### Films with (11-20) faces: work function and density of states near the Fermi level

Below are the work function and density of states near the Fermi level of 9 films with (11-20) faces, each obtained from a rev-vdW-DF2 calculation in VASP. The crystal structures were relaxed beforehand with PBEsol.

```
crystal           crystal structure                     film  work function (eV)  DOS within 0.2 eV of the Fermi level (states/eV per atom)
Y(11-20)                        hcp                    9.0 Å                3.19                                                       1.94
ZrB2(11-20)                       –   8 Å, Zr at the surface                4.23                                                       0.46
NbN(11-20)                  WC type                    5.9 Å                4.29                                                       0.62
FeCo2(11-20)                  P-6m2                    7.3 Å                4.50                                                       0.98
Zr3Hf2B10(11-20)                  –   8 Å, Hf at the surface                4.56                                                       0.46
FeCoNi(11-20)                  P3m1                    6.2 Å                4.62                                                       1.23
WN(11-20)                   WC type                    4.3 Å                4.69                                                       0.65
MoP(11-20)                  WC type                    6.4 Å                4.80                                                       0.75
MoB2(11-20)                       –  11 Å, Mo at the surface                5.47                                                       0.51
```

Across these crystals, the work function does not follow the density of states near the Fermi level in any clear way. Of all entries, MoB2(11-20) shows the largest work function (5.47 eV) and Y(11-20) the smallest work function (3.19 eV).